## Calculated maximum shift of a host atom and outward shift of the neighbours of oxygen vacancies

For 14 oxygen vacancies, the maximum shift of a host atom and outward shift of the neighbours given here were calculated with GFN1-xTB, using tblite.

```
crystal,crystal structure,defect,max. shift of a host atom (Å),mean outward shift of neighbours (Å)
Ga3InO6,Cm,"O vacancy (site 5 of 6), cell of 29 atoms",0.4,0.04
AlGa3O6,Cm,"O vacancy (site 4 of 6), cell of 29 atoms",0.5,0.00
TiGa2O5,C2/c,"O vacancy (site 3 of 3), cell of 31 atoms",0.3,0.00
MgGa2O4,R3m,"O vacancy (site 2 of 4), cell of 27 atoms",1.0,-0.04
TiO,P-62m,"O vacancy, cell of 35 atoms",0.2,-0.07
Ti2O,CdI2 type,"O vacancy, cell of 26 atoms",0.1,-0.08
Ga2O3,C2/m,"O vacancy (site 1 of 3), cell of 29 atoms",0.3,-0.09
MgGa4CdO8,F-43m,"O vacancy (next to 1 Cd and 3 Ga), cell of 27 atoms",1.1,-0.11
IrRu3O8,C2/m,"O vacancy (site 3 of 3), cell of 23 atoms",0.1,-0.11
RuO2,P4_2/mnm,"O vacancy, cell of 23 atoms",0.2,-0.12
CaGa4O7,C2/c,"O vacancy (site 4 of 4), cell of 23 atoms",0.4,-0.26
Ga3PO7,R3m,"O vacancy (2-fold site), cell of 32 atoms",0.6,-0.26
Ru3PbO8,Cmmm,"O vacancy (next to 1 O, 1 Pb and 2 Ru), cell of 23 atoms",0.8,-0.29
Ga2SiO5,Pnma,"O vacancy (site 2 of 4), cell of 31 atoms",0.7,-0.40
```

Of all entries, the O vacancy in Ga2SiO5 has the smallest outward shift of the neighbours at −0.40 Å, and the O vacancy in Ga3InO6 the largest at 0.04 Å. No clear connection between the outward shift of the neighbours and the maximum shift of a host atom can be seen among these crystals.